# Calculated effective electron mass, band gap and volume per atom of crystals of four elements

Calculations with PBEsol in the unnamed plane-wave code gave the effective electron mass, band gap and volume per atom shown here for 6 crystals of four elements.

| crystal | electron mass (mₑ) | band gap (eV) | volume per atom (Å³) |
|---|---|---|---|
| Sc4Ga3InN8 (P2/m) | 0.14 | 0.8 | 10.872 |
| Cd4SiSnO8 (F-43m) | 0.20 | 0.6 | 12.747 |
| ScInC3N6 (R3c) | 1.02 | 2.7 | 13.788 |
| K2InBO4 (F-43m) | 0.39 | 2.0 | 15.891 |
| AlGa2BP4 (P3m1) | 0.23 | 0.6 | 18.000 |
| ThRbCuS3 (Cmcm) | 0.96 | 1.9 | 25.459 |

A larger band gap mostly goes with a larger effective electron mass in this set. The tendency does not hold in every case. Compare Sc4Ga3InN8 and AlGa2BP4: the former has the larger band gap (0.8 eV against 0.6 eV), but its effective electron mass is smaller (0.14 mₑ against 0.23 mₑ).